## Computed maximum shift of a host atom and defect formation energy for silicon vacancies

For 12 silicon vacancies, the maximum shift of a host atom and defect formation energy were calculated with PBEsol in VASP 6.6.1 and are given below.

| crystal | crystal structure | defect | max. shift of a host atom (Å) | defect formation energy (eV) |
|---|---|---|---|---|
| CoNi2Si6 | P-3m1 | Si vacancy (next to 1 Co and 3 Ni), cell of 35 atoms | 0.09 | 1.86 |
| WMoSi4 | C2/m | Si vacancy (next to 3 Mo, 5 Si and 2 W), cell of 35 atoms | 0.14 | 3.01 |
| Si | R-3m | Si vacancy, +1% biaxial strain in the (111) plane, cell of 31 atoms | 0.20 | 3.79 |
| MoSi3C4 | P3m1 | Si vacancy (site 3 of 3), cell of 31 atoms | 0.21 | 5.72 |
| SiPbC2 | P3m1 | Si vacancy (site 1 of 2), cell of 31 atoms | 0.39 | 6.34 |
| Si3Sn2C5 | R3m | Si vacancy (site 3 of 3), cell of 29 atoms | 0.46 | 7.06 |
| Si3Sn2 | R3m | Si vacancy (site 2 of 6), cell of 29 atoms | 0.49 | 1.68 |
| SiO2 | C2/c | Si vacancy (site 1 of 2), cell of 35 atoms | 0.54 | 7.49 |
| Si6GeC5 | R3 | Si vacancy (site 1 of 4), cell of 23 atoms | 0.70 | 5.27 |
| Ga2CuSiN4 | P-6m2 | Si vacancy, cell of 31 atoms | 0.76 | 7.98 |
| Y3Si2F | P-4m2 | Si vacancy, cell of 23 atoms | 0.84 | 0.88 |
| Si3Sn | Pmn2_1 | Si vacancy (next to 4 Si), cell of 31 atoms | 2.18 | 1.85 |

No systematic dependence of the maximum shift of a host atom on the defect formation energy is apparent. Of the entries, 4 contain carbon. Their mean defect formation energy is 6.10 eV, compared with 3.57 eV for the remainder. The highest defect formation energy belongs to the Si vacancy in Ga2CuSiN4 and the lowest defect formation energy to the Si vacancy in Y3Si2F.

The energies refer to neutral defects and to atoms taken from or given to the pure elements.